On the change in volume per atom, density of states near the Fermi level and distance to the site's neighbours of point defects in crystals that contain nitrogen

Calculations with r2SCAN in the unnamed code provide the change in volume per atom, density of states near the Fermi level and distance to the site's neighbours of 9 point defects in crystals that contain nitrogen, which are set out in the table below.

```
crystal  crystal structure                      defect  change in volume (%)  DOS within 0.4 eV of the Fermi level (states/eV per atom)  mean distance to neighbours (Å)
NbN                WC type                      25% Mo                −1.959                                                      0.263                            2.211
MoN               P6_3/mmc  Zn-doped, cell of 32 atoms                 0.111                                                      0.354                            2.251
Hf3TiN4               C2/m   C-doped, cell of 48 atoms                 0.327                                                      0.344                            2.201
ZrN              rock salt  Ag-doped, cell of 54 atoms                 0.428                                                      0.286                            2.425
Hf2TiN3             P2_1/m   C-doped, cell of 24 atoms                 0.616                                                      0.344                            2.226
Zr4HfN4               I4/m  Bi-doped, cell of 36 atoms                 1.594                                                      0.360                            2.484
Ta2CN               Cmc2_1   S-doped, cell of 32 atoms                 2.644                                                      0.476                            2.381
VMoN2                P-6m2  Sb-doped, cell of 36 atoms                 3.466                                                      0.468                            2.258
TiN              rock salt  Ce-doped, cell of 32 atoms                 4.578                                                      0.414                            2.272
```

Of all the crystals listed, S-doped Ta2CN shows the highest density of states near the Fermi level (0.476 states/eV per atom), while the lowest density of states near the Fermi level belongs to NbN with 25% Mo (0.263 states/eV per atom). On the whole, crystals with a higher density of states near the Fermi level also tend to have a larger change in volume per atom, although the tendency is not without exceptions.

An exception can be seen in Zn-doped MoN compared with Ag-doped ZrN, since Zn-doped MoN has a higher density of states near the Fermi level (0.354 states/eV per atom as opposed to 0.286 states/eV per atom) but a smaller change in volume per atom (0.111 % as opposed to 0.428 %). Likewise, S-doped Ta2CN has a higher density of states near the Fermi level than Ce-doped TiN, with 0.476 states/eV per atom as opposed to 0.414 states/eV per atom, but its change in volume per atom is smaller: 2.644 % for S-doped Ta2CN and 4.578 % for Ce-doped TiN.